The table below lists the density and band gap of 11 crystals that contain oxygen, all calculated with r2SCAN in the unnamed plane-wave code.

```
crystal                    density (g/cm³)  band gap (eV)
SiO2 (Imma)                            1.8            6.2
SiO2 (Pmma)                            1.9            6.2
SiO2 (P4_2/nmc)                        3.1            6.0
MgO2 (Pa-3)                            3.3            4.7
KSrZrSbO6 (F-43m)                      5.4            4.2
ZrSnO4 (P-4m2)                         6.6            2.5
PbO (wurtzite)                         8.6            2.0
PbTiO3 (cubic perovskite)              8.3            1.9
ZnO (P6_3/mmc)                         6.0            1.5
SnO2 (fluorite)                        7.7            0.8
Sr2CuO3 (Immm)                         5.5            0.0
```

Although KSrZrSbO6 and Sr2CuO3 are close in density (5.4 g/cm³ and 5.5 g/cm³), they are well apart in band gap (4.2 eV and 0.0 eV). On the whole, the band gap goes down as the density goes up. Expect some exceptions. For PbO and Sr2CuO3 the rule breaks down. The density is 8.6 g/cm³ for PbO and 5.5 g/cm³ for Sr2CuO3, while the band gap is 2.0 eV for PbO and 0.0 eV for Sr2CuO3, so the band gap of PbO is larger.